Below are the calculated heat capacity at 300 K and basal-plane product of resistivity and mean free path of 13 crystals of space group I4/mmm. All values were obtained with PBEsol in VASP.

\begin{tabular}{lrr}
\hline
crystal & isobaric heat capacity at 300 K (J/(K·mol of atoms)) & basal-plane product of resistivity and mean free path (×10⁻¹⁶ Ω m²) \\
\hline
LaRu2As2 & 24.60 & 31.5 \\
ZrAu2 & 25.07 & 26.8 \\
SrFe2As2 & 23.68 & 21.3 \\
CaRu2P2 & 22.48 & 20.3 \\
KCu2Se2 & 25.23 & 17.6 \\
HfCo2Si2 & 21.77 & 16.3 \\
TaSi2 & 22.48 & 11.8 \\
YNi2Si2 & 22.87 & 11.5 \\
Al3Mo2 & 22.86 & 11.4 \\
Al3W2 & 22.92 & 11.4 \\
ScNi2Si2 & 22.49 & 11.2 \\
CaNi2Ge2 & 24.34 & 8.9 \\
W2Mo & 23.99 & 7.5 \\
\hline
\end{tabular}

No consistent relation between the basal-plane product of resistivity and mean free path and the heat capacity at 300 K is apparent here. Crystals that contain nickel, 3 in number, average a basal-plane product of resistivity and mean free path of 10.5 ×10⁻¹⁶ Ω m². The rest average 17.6 ×10⁻¹⁶ Ω m².